Crystals that contain oxygen: band gap and volume per atom

The band gap and volume per atom shown here for 10 crystals that contain oxygen were not measured but calculated, with BEEF-vdW as implemented in VASP.

| crystal | structure | band gap (eV) | volume per atom (Å³) |
|---|---|---|---|
| SiGeO4 | I4_1md | 2.76 | 8.9 |
| TiZnO3 | R3c | 2.94 | 10.8 |
| BaAl2SnO6 | P4/mmm | 0.00 | 11.2 |
| Ta3VO10 | P1 | 1.95 | 12.0 |
| MgO | R3m | 3.60 | 12.3 |
| Ta2O5 | C2/c | 3.17 | 12.4 |
| SnO2 | rutile | 0.64 | 12.7 |
| La2Si2O7 | C2/m | 4.46 | 15.1 |
| BiO2 | I4_1/amd | 0.00 | 18.4 |
| Bi2SO2 | Pnnm | 1.00 | 19.0 |

The largest volume per atom in the table was found for Bi2SO2 (19.0 Å³), the smallest for SiGeO4 (8.9 Å³). Within this set of crystals, the band gap and the volume per atom showed no clear connection.